Computed maximum shift of a host atom, maximum gap near the Fermi level and outward shift of the neighbours of selected point defects in crystals that contain titanium

This file covers 18 point defects in crystals that contain titanium. Their maximum shift of a host atom, maximum gap near the Fermi level and outward shift of the neighbours are results of calculations with r2SCAN in the unnamed code, not measured values.

```json
[
  {"crystal": "TiSn3SeS7", "crystal structure": "–", "defect": "Sn vacancy (next to 5 S and 1 Se), sheet, cell of 35 atoms", "max. shift of a host atom (Å)": 1.16, "max. gap near the Fermi level (eV)": 0.480, "mean outward shift of neighbours (Å)": -0.03},
  {"crystal": "ZrTi3O8", "crystal structure": "Pmm2", "defect": "Zr vacancy, cell of 47 atoms", "max. shift of a host atom (Å)": 1.13, "max. gap near the Fermi level (eV)": 2.347, "mean outward shift of neighbours (Å)": 0.36},
  {"crystal": "TiS3", "crystal structure": "–", "defect": "S vacancy (3-fold site), sheet, cell of 31 atoms", "max. shift of a host atom (Å)": 0.98, "max. gap near the Fermi level (eV)": 0.655, "mean outward shift of neighbours (Å)": -0.98},
  {"crystal": "BaTiAg2S4", "crystal structure": "I222", "defect": "Ti vacancy, cell of 31 atoms", "max. shift of a host atom (Å)": 0.81, "max. gap near the Fermi level (eV)": 0.498, "mean outward shift of neighbours (Å)": -0.44},
  {"crystal": "Ti2SnPb3O9", "crystal structure": "Cm", "defect": "O vacancy (site 2 of 6), cell of 44 atoms", "max. shift of a host atom (Å)": 0.47, "max. gap near the Fermi level (eV)": 2.362, "mean outward shift of neighbours (Å)": -0.15},
  {"crystal": "Ba2TiPbO6", "crystal structure": "P4mm", "defect": "O vacancy (6-fold site), cell of 39 atoms", "max. shift of a host atom (Å)": 0.34, "max. gap near the Fermi level (eV)": 1.490, "mean outward shift of neighbours (Å)": -0.10},
  {"crystal": "La2Ti2O7", "crystal structure": "Fd-3m", "defect": "Ti vacancy, cell of 43 atoms", "max. shift of a host atom (Å)": 0.32, "max. gap near the Fermi level (eV)": 2.049, "mean outward shift of neighbours (Å)": 0.26},
  {"crystal": "TiO2", "crystal structure": "C222_1", "defect": "O vacancy (site 1 of 3), cell of 35 atoms", "max. shift of a host atom (Å)": 0.22, "max. gap near the Fermi level (eV)": 2.769, "mean outward shift of neighbours (Å)": -0.16},
  {"crystal": "TiSiN2O", "crystal structure": "Cc", "defect": "Si-on-Ti antisite, cell of 40 atoms", "max. shift of a host atom (Å)": 0.22, "max. gap near the Fermi level (eV)": 2.790, "mean outward shift of neighbours (Å)": -0.16},
  {"crystal": "Ti2InPt2Sb", "crystal structure": "I-42d", "defect": "Pt vacancy, cell of 23 atoms", "max. shift of a host atom (Å)": 0.20, "max. gap near the Fermi level (eV)": 0.416, "mean outward shift of neighbours (Å)": -0.10},
  {"crystal": "HfTiGe2O8", "crystal structure": "Immm", "defect": "Hf-on-Ge antisite, cell of 36 atoms", "max. shift of a host atom (Å)": 0.17, "max. gap near the Fermi level (eV)": 2.277, "mean outward shift of neighbours (Å)": 0.13},
  {"crystal": "ZrHfTi2O8", "crystal structure": "Pmm2", "defect": "Hf-on-Ti antisite (site 2 of 2), cell of 24 atoms", "max. shift of a host atom (Å)": 0.17, "max. gap near the Fermi level (eV)": 2.582, "mean outward shift of neighbours (Å)": 0.09},
  {"crystal": "Zr2HfTiO8", "crystal structure": "I-4", "defect": "Ti vacancy, cell of 47 atoms", "max. shift of a host atom (Å)": 0.17, "max. gap near the Fermi level (eV)": 2.196, "mean outward shift of neighbours (Å)": 0.17},
  {"crystal": "TiPtSn", "crystal structure": "half-Heusler", "defect": "Pt vacancy, cell of 23 atoms", "max. shift of a host atom (Å)": 0.16, "max. gap near the Fermi level (eV)": 0.582, "mean outward shift of neighbours (Å)": -0.10},
  {"crystal": "Ti2ZnCdO6", "crystal structure": "R3", "defect": "Zn-on-Cd antisite, cell of 40 atoms", "max. shift of a host atom (Å)": 0.15, "max. gap near the Fermi level (eV)": 3.560, "mean outward shift of neighbours (Å)": -0.11},
  {"crystal": "ZrTiGe2O8", "crystal structure": "Immm", "defect": "Ti-on-Zr antisite, cell of 48 atoms", "max. shift of a host atom (Å)": 0.12, "max. gap near the Fermi level (eV)": 1.826, "mean outward shift of neighbours (Å)": -0.10},
  {"crystal": "TiPtGe", "crystal structure": "half-Heusler", "defect": "Ti-on-Pt antisite, cell of 48 atoms", "max. shift of a host atom (Å)": 0.05, "max. gap near the Fermi level (eV)": 0.255, "mean outward shift of neighbours (Å)": 0.02},
  {"crystal": "TiCoSb", "crystal structure": "half-Heusler", "defect": "Ti vacancy, cell of 23 atoms", "max. shift of a host atom (Å)": 0.02, "max. gap near the Fermi level (eV)": 0.355, "mean outward shift of neighbours (Å)": 0.00}
]
```

The outward shift of the neighbours ranges from -0.98 Å for the S vacancy in TiS3 to 0.36 Å for the Zr vacancy in ZrTi3O8. These data do not suggest a clear dependence of the maximum shift of a host atom on the outward shift of the neighbours. Averaged over the 3 crystals that contain sulfur, the outward shift of the neighbours is -0.48 Å, while the remaining crystals average 0.00 Å.